# Calculated gap between filled and empty levels and maximum atomic spin moment for point defects in crystals that contain tin

Using mBJ in VASP 6.6.1, the gap between filled and empty levels and maximum atomic spin moment were calculated for 17 point defects in crystals that contain tin, and the results are tabulated below. The crystal structures had been relaxed beforehand with PBE.

| crystal | crystal structure | defect | gap between filled and empty levels (eV) | max. spin moment of an atom (μB) |
|---|---|---|---|---|
| SnSiO4 | P2 | 8.33% N | 3.571 | 0.64 |
| SnO2 | P4_2/mnm | F interstitial, cell of 25 atoms | 1.653 | 0.43 |
| Mg2SiSnN4 | I-4 | Mg vacancy (site 1 of 2), cell of 31 atoms | 1.532 | 0.39 |
| Li2CdSnS4 | Pmn2_1 | Cl-doped, cell of 32 atoms | 0.969 | 0.31 |
| TiSnPb2O6 | I4mm | 8.33% F | 0.918 | 0.37 |
| GeSnO4 | Pmn2_1 | Ge vacancy, cell of 23 atoms | 0.460 | 0.76 |
| Sn3N4 | Fd-3m | Sn vacancy (4-fold site), cell of 27 atoms | 0.285 | 0.62 |
| Si2GeSn | Pmm2 | V-doped, −2.4% biaxial strain in the (001) plane, cell of 32 atoms | 0.243 | 0.99 |
| Hf2SiSnO8 | I-4m2 | B-doped, cell of 48 atoms | 0.205 | 0.25 |
| Si2SnO6 | C2 | Al-doped, cell of 36 atoms | 0.134 | 0.23 |
| LiSn2BiO6 | R3 | Zn-doped, cell of 40 atoms | 0.000 | 0.07 |
| CaSc2SnO6 | R3 | Zn-doped, cell of 40 atoms | 0.000 | 0.20 |
| MgCdSn2O6 | R3 | Ag-doped, cell of 40 atoms | 0.000 | 0.50 |
| SrSnO3 | cubic perovskite | Bi-doped, cell of 40 atoms | 0.000 | 0.21 |
| ZnSnO3 | R32 | Al-doped, cell of 40 atoms | 0.000 | 0.15 |
| GeSn3O8 | Immm | Ga-doped, cell of 24 atoms | 0.000 | 0.18 |
| GeSnSe4 | I-4 | In-doped, +1.5% biaxial strain in the (001) plane, cell of 30 atoms | 0.000 | 0.12 |

The maximum atomic spin moment and the gap between filled and empty levels broadly move together: crystals with a larger maximum atomic spin moment generally have a larger gap between filled and empty levels. For V-doped Si2GeSn and the F interstitial in SnO2 the order is different: V-doped Si2GeSn has the larger maximum atomic spin moment (0.99 μB versus 0.43 μB), while its gap between filled and empty levels (0.243 eV) is smaller than that of the F interstitial in SnO2 (1.653 eV). A further exception is Ag-doped MgCdSn2O6 against B-doped Hf2SiSnO8. Ag-doped MgCdSn2O6 has the larger maximum atomic spin moment (0.50 μB against 0.25 μB), yet its gap between filled and empty levels, at 0.000 eV, is smaller than the 0.205 eV of B-doped Hf2SiSnO8.